Let's start with the table. It holds the density, mean nearest-neighbour distance and band gap of 6 crystals of space group P-3m1 that contain oxygen, all computed with r2SCAN in the unnamed code.

```
crystal,density (g/cm³),mean nearest-neighbour distance (Å),band gap (eV)
BaSr2MgSi2O8,4.713,1.85,5.8
BaSr2MgGe2O8,5.208,1.93,4.7
BaSr2MgSn2O8,5.433,2.07,2.9
Ba2SrV3O9,6.127,2.11,0.0
V2Au4O7,9.409,1.97,0.0
Bi2O3,10.099,2.37,1.5
```

If you scan the density column, the top value belongs to Bi2O3 with 10.099 g/cm³ and the bottom value to BaSr2MgSi2O8 with 4.713 g/cm³. The mean nearest-neighbour distance and the density mostly go up together here. Where the mean nearest-neighbour distance is larger, the density is usually higher too.

One pair that breaks the pattern is BaSr2MgSn2O8 and V2Au4O7. The mean nearest-neighbour distance of BaSr2MgSn2O8 is 2.07 Å and that of V2Au4O7 is 1.97 Å, yet the density of BaSr2MgSn2O8, 5.433 g/cm³, is lower than the 9.409 g/cm³ of V2Au4O7. The 3 crystals that contain magnesium have a mean density of 5.118 g/cm³. For the rest, the mean is 8.545 g/cm³.